### Results: electronic permittivity, static permittivity, band gap and formation energy of crystals that contain phosphorus

In the table, 14 crystals that contain phosphorus are listed together with their electronic permittivity, static permittivity, band gap and formation energy, obtained from PBE calculations performed in VASP.

| crystal | structure | electronic relative permittivity | static relative permittivity | band gap (eV) | formation energy (eV/atom) |
|---|---|---|---|---|---|
| AlGa3P4 | P-43m | 10.0 | 12.24 | 1.641 | -0.4732 |
| Al5GaAs5P | Pmm2 | 9.9 | 12.07 | 1.319 | -0.4820 |
| Al3GaAs2P2 | Pmm2 | 9.5 | 11.75 | 1.268 | -0.5059 |
| AlInP2 | P-4m2 | 9.4 | 12.19 | 1.571 | -0.4174 |
| Al3Ga2InP6 | P31m | 9.3 | 11.74 | 1.554 | -0.4828 |
| ScAgPBr | R3m | 8.7 | 17.20 | 1.474 | -0.9458 |
| Al3AsP2 | I-4m2 | 8.6 | 10.81 | 1.521 | -0.5756 |
| Al3AsP2 | Pmm2 | 8.6 | 10.79 | 1.296 | -0.5766 |
| AlP | wurtzite | 8.2 | 10.50 | 1.959 | -0.6271 |
| Y3BePS4 | P-43m | 7.7 | 11.64 | 1.730 | -1.5811 |
| ZrP2S6 | P4_2/m | 6.1 | 9.32 | 1.548 | -0.6808 |
| Na6SbPS8 | P-4 | 4.4 | 11.62 | 1.792 | -0.8210 |
| LiCdPO4 | I-4 | 2.8 | 6.38 | 3.145 | -2.0624 |
| Li3PO4 | Pmn2_1 | 2.5 | 5.71 | 5.922 | -2.4360 |

The static permittivities range from 5.71 for Li3PO4 to 17.20 for ScAgPBr. The electronic permittivities roughly follow the static permittivities, with the higher electronic permittivities found mostly among the crystals of higher static permittivity. A counterexample is ScAgPBr, whose static permittivity (17.20) is higher than that of Al5GaAs5P (12.07) but whose electronic permittivity (8.7) is lower than the value for Al5GaAs5P (9.9). Al3Ga2InP6 and Na6SbPS8 have nearly the same static permittivity (11.74 and 11.62) but clearly different electronic permittivities (9.3 and 4.4).